### Results for crystals of space group Fm-3m: band gaps

For 8 crystals of space group Fm-3m, the band gaps were computed at the PBEsol level in Elk and are listed here. The crystal structures had been relaxed with PBE before these calculations. The column for mean atomic mass came from the formula alone, not from the calculations.

```
crystal     band gap (eV)  mean atomic mass (u)
TaW3                0.000                183.12
Ta3W                0.000                181.67
ScTaPb2Se6          0.000                111.41
Li3Sb               0.701                 35.65
Li3As               1.141                 23.94
ZrTiPb2O6           2.321                 64.95
Rb2ZrCl6            3.565                 52.76
Rb2SiF6             6.908                 34.78
```

Crystals with a larger band gap mostly had a lower mean atomic mass, though not in every case. Comparing ZrTiPb2O6 with Li3Sb gave an exception. ZrTiPb2O6 had a larger band gap, 2.321 eV against 0.701 eV, and still a mean atomic mass that was higher, 64.95 u against 35.65 u.

The trend also failed for Rb2ZrCl6 and Li3As. Although Rb2ZrCl6 had a larger band gap than Li3As (3.565 eV vs. 1.141 eV), the mean atomic mass of Rb2ZrCl6 (52.76 u) was higher than that of Li3As (23.94 u). Taking only the 3 crystals that contain tantalum gave a mean band gap of 0.000 eV. The other crystals averaged 2.927 eV.